Crystals of two elements: density, shear modulus, bulk modulus and formation energy

The table below lists the density, shear modulus, bulk modulus and formation energy of 6 crystals of two elements, all calculated with revPBE in SIESTA 5.4.2.

```
crystal,structure,density (g/cm³),shear modulus (GPa),bulk modulus (GPa),formation energy (eV/atom)
NaBr,P6_3/mmc,2.41,4,14,-1.6878
Mg4N,Pm-3m,2.07,39,60,-0.2271
TiN,zinc blende,4.16,79,190,-1.5071
WO3,P6/mmm,6.20,111,171,-2.0250
TiN,rock salt,5.26,181,265,-1.7977
SiC,P6_3mc,3.12,189,211,-0.2278
```

Crystals with a higher formation energy tend to have a lower density, though the trend is not strict. One pair that goes against the trend is TiN (zinc blende) and NaBr. The formation energy is -1.5071 eV/atom for TiN (zinc blende) and -1.6878 eV/atom for NaBr, while the density is 4.16 g/cm³ and 2.41 g/cm³, so the density of TiN (zinc blende) is higher despite its higher formation energy. WO3 has the highest density in the table at 6.20 g/cm³, while Mg4N has the lowest at 2.07 g/cm³.

With revPBE, volumes usually come out slightly larger than measured, so the densities are slightly too low.